Calculated bulk modulus and shear modulus, crystals of space group Amm2

We calculate bulk modulus and shear modulus for 14 crystals of space group Amm2 with MACE-MPA-0+D3(BJ), running MACE, and list the results below.

| crystal | bulk modulus (GPa) | shear modulus (GPa) |
|---|---|---|
| La2I3Cl3 | 24.68 | 15 |
| GaIn3As4 | 58.19 | 22 |
| MgTaVO6 | 62.68 | 18 |
| In4AsP3 | 68.51 | 26 |
| Ga4AsP3 | 83.22 | 41 |
| Al4AsP3 | 100.06 | 41 |
| Mg2ZnCdO4 | 100.95 | 25 |
| SrZr2PbO6 | 124.77 | 62 |
| HfTiPb2O6 | 126.59 | 49 |
| Sr2ZrTiO6 | 134.43 | 60 |
| CsScHf2O6 | 135.69 | 61 |
| RbScHf2O6 | 138.22 | 71 |
| BaZr2PbO6 | 140.24 | 71 |
| Hf3Ge3N4O6 | 149.55 | 65 |

We see a general tendency for a higher shear modulus to go with a higher bulk modulus. Compare Ga4AsP3 with Mg2ZnCdO4: the shear modulus of Ga4AsP3 is higher (41 GPa against 25 GPa), and still its bulk modulus is lower, at 83.22 GPa against 100.95 GPa. Calculations of this kind leave open whether every crystal here can be made. Some of them exist only on paper.